# Outward shift of the neighbours and density of states near the Fermi level of molybdenum vacancies

For 13 molybdenum vacancies, the outward shift of the neighbours and density of states near the Fermi level were calculated with the unnamed code at the PBE level and are given in the table.

```
crystal    crystal structure                                                                  defect  mean outward shift of neighbours (Å)  DOS within 0.4 eV of the Fermi level (states/eV per atom)
AlW3Mo2N6                 Cm                              Mo vacancy (site 2 of 2), cell of 35 atoms                                 -0.01                                                       0.35
Mo                       bcc                                            Mo vacancy, cell of 31 atoms                                 -0.01                                                       0.65
TaMoC2                 P-6m2                                            Mo vacancy, cell of 35 atoms                                  0.17                                                       0.46
NbMo2CN2                P3m1                              Mo vacancy (next to 6 N), cell of 23 atoms                                  0.07                                                       0.36
Mo3B2                 P4/mbm                              Mo vacancy (6-fold site), cell of 29 atoms                                 -0.03                                                       0.51
Al2Mo                 P4/mmm  Mo vacancy, +0.75% biaxial strain in the (001) plane, cell of 47 atoms                                 -0.04                                                       0.51
TiTaMo4                 Amm2              Mo vacancy (next to 4 Mo, 2 Ta and 2 Ti), cell of 35 atoms                                 -0.05                                                       0.78
TaMoSe4                    –                                     Mo vacancy, sheet, cell of 35 atoms                                  0.00                                                       0.52
MoN                   P6_3mc                              Mo vacancy (site 1 of 2), cell of 31 atoms                                  0.00                                                       0.44
WMo                     Cmmm                                            Mo vacancy, cell of 31 atoms                                 -0.02                                                       0.56
MoTe2                      –                                     Mo vacancy, sheet, cell of 35 atoms                                 -0.02                                                       0.38
TiMo2Si6                C222                                            Mo vacancy, cell of 35 atoms                                 -0.07                                                       0.37
NbMo                    Cmmm                                            Mo vacancy, cell of 31 atoms                                 -0.02                                                       0.82
```

A clear trend of the density of states near the Fermi level with the outward shift of the neighbours is not found for these crystals. The Mo vacancy in TaMoC2 has the largest outward shift of the neighbours (0.17 Å) and the Mo vacancy in TiMo2Si6 the smallest (-0.07 Å).